Films with (110) faces: band gap and ionisation energy

Below you'll find 15 films with (110) faces with their band gap and ionisation energy. These are calculated values. The method was PBEsol, run in GPAW.

| crystal | crystal structure | film | band gap (eV) | ionisation energy (eV) |
|---|---|---|---|---|
| Mg2Sn(110) | antifluorite | 9.5 Å | 0.3 | 3.8 |
| ZnS(110) | zinc blende | 17.1 Å | 2.3 | 6.0 |
| Nb2O5(110) | C2/m | 11.0 Å | 2.4 | 6.7 |
| CsKMnH6(110) | F-43m | 12.0 Å | 1.9 | 5.0 |
| InAlSb2(110) | I-42d | 9.0 Å | 0.8 | 4.8 |
| InN(110) | zinc blende | 8.8 Å | 0.5 | 5.3 |
| TiO2(110) | I4_1/amd | 10.7 Å | 2.4 | 6.9 |
| SnC(110) | zinc blende | 8.9 Å, H-capped | 1.8 | 4.4 |
| CsCl(110) | CsCl type | 17.2 Å | 4.5 | 5.4 |
| AlGaInAs3(110) | C222_1 | 11.0 Å | 0.4 | 4.6 |
| SiGe(110) | zinc blende | 13.8 Å, H-capped | 0.8 | 4.4 |
| HgTe(110) | zinc blende | 9.2 Å | 0.6 | 4.9 |
| GaAgTe2(110) | I-42d | 11.1 Å | 1.2 | 5.2 |
| Li3Sb(110) | Fm-3m | 6.9 Å | 0.6 | 4.1 |
| Zn2GeO4(110) | I-42d | 7.6 Å | 2.2 | 7.5 |

The highest ionisation energy belongs to Zn2GeO4(110), with 7.5 eV. The lowest belongs to Mg2Sn(110), with 3.8 eV. Crystals with a larger band gap mostly have a higher ionisation energy as well. It is a tendency, not a strict rule. SnC(110) is one case that doesn't fit. Its band gap of 1.8 eV is larger than the 0.5 eV of InN(110). Its ionisation energy of 4.4 eV is lower than the 5.3 eV of InN(110).